Minimum direct gap, volume per atom, lattice parameter b and formation energy of crystals of space group P2/m that contain nitrogen

Calculations with PBEsol in VASP supplied the minimum direct gap, volume per atom, lattice parameter b and formation energy shown for the 15 crystals of space group P2/m that contain nitrogen in this table.

| crystal | minimum direct gap (eV) | volume per atom (Å³) | b (Å) | formation energy (eV/atom) |
|---|---|---|---|---|
| YInB2N4 | 2.27 | 13.124 | 3.510 | -0.879 |
| ScGaInBN4 | 1.66 | 12.757 | 3.407 | -0.555 |
| Y2GaInN4 | 1.75 | 12.634 | 3.358 | -0.887 |
| Y2AlInN4 | 1.50 | 12.386 | 3.324 | -1.106 |
| Y4Sc3GaN8 | 0.16 | 12.557 | 3.280 | -1.671 |
| Y3Sc2GaN6 | 0.29 | 12.731 | 3.279 | -1.535 |
| Li4YNbN4 | 1.01 | 10.104 | 3.253 | -1.056 |
| YSc4InN6 | 0.42 | 11.939 | 3.238 | -1.646 |
| Sc2AlIn3N6 | 1.20 | 11.495 | 3.195 | -0.738 |
| YSc4GaN6 | 0.19 | 11.499 | 3.187 | -1.665 |
| YSc2AlN4 | 0.16 | 11.406 | 3.180 | -1.681 |
| ScAlIn2N4 | 1.43 | 11.210 | 3.172 | -0.680 |
| Y3Sc2BN6 | 0.18 | 12.364 | 3.149 | -1.180 |
| Sc4Al2GaInN8 | 0.77 | 10.528 | 3.088 | -1.273 |
| Al5InN6 | 3.55 | 9.046 | 2.939 | -1.038 |

The lattice parameter b ranges from 2.939 Å for Al5InN6 to 3.510 Å for YInB2N4. The lattice parameter b and the volume per atom move largely in step, and a larger volume per atom is found mostly among the crystals whose lattice parameter b is larger. Among the crystals that break the pattern are Li4YNbN4 and Y3Sc2BN6, where a larger lattice parameter b for Li4YNbN4 (3.253 Å against 3.149 Å) goes with a smaller volume per atom (10.104 Å³ against 12.364 Å³). A mean lattice parameter b of 3.355 Å is found for the 3 crystals that contain boron, compared with 3.208 Å for all other entries.

Calculations of this kind do not show whether all of these crystals can actually be made, and some of them exist only on paper.